### Elemental crystals: computed density and volume per atom

Listed are 13 elemental crystals with their density and volume per atom, all calculated with PBE+D4 as implemented in ABINIT.

```
crystal  structure  density (g/cm³)  volume per atom (Å³)
Ir             hcp            22.49                  14.2
Pt             hcp            21.08                  15.4
Ta             hcp            16.26                  18.5
Sn          I4/mmm             7.42                  26.6
Sb          P2_1/m             6.98                  29.0
Ge             hcp             6.57                  18.4
Ga          P2_1/m             6.49                  17.9
Ge            Imma             6.45                  18.7
Ga            C2/c             6.44                  18.0
As            R-3m             5.96                  20.9
As            Cmce             5.94                  20.9
Al             hcp             2.81                  15.9
B           P4/mmm             2.03                   8.8
```

- The table gives no sign of a systematic relation between volume per atom and density.
- The mean atomic mass in u over the volume per atom in Å³ gives the density up to a factor. That factor is 1.6605 for g/cm³.
- A close volume per atom, 18.5 Å³ against 18.7 Å³, does not give Ta and Ge (Imma) a close density, which is 16.26 g/cm³ against 6.45 g/cm³.